Comparing crystals of space group I4/mmm by density of states near the Fermi level and lattice parameter a

The table below lists the density of states near the Fermi level and lattice parameter a of 8 crystals of space group I4/mmm, all calculated with r2SCAN+rVV10 in the unnamed plane-wave code.

| crystal | DOS within 0.2 eV of the Fermi level (states/eV per atom) | a (Å) |
|---|---|---|
| AlCuPt2 | 0.228 | 3.9878 |
| TaNi2Si2 | 0.459 | 3.5653 |
| ZrNi2Si2 | 0.547 | 3.7408 |
| WSi2 | 0.069 | 3.2055 |
| HfNi2Si2 | 0.496 | 3.7129 |
| YC2 | 0.241 | 3.6617 |
| AlCuPd2 | 0.229 | 4.0092 |
| NbNi2Si2 | 0.545 | 3.5772 |

Looking down the column, AlCuPd2 has the largest lattice parameter a in the table (4.0092 Å), while WSi2 has the smallest (3.2055 Å). It is worth checking whether density of states near the Fermi level and lattice parameter a are related. For these crystals, no clear link can be seen. Here is another way to group the data. Taking only the 5 crystals that contain silicon, the mean lattice parameter a is 3.5603 Å. All the others give 3.8862 Å.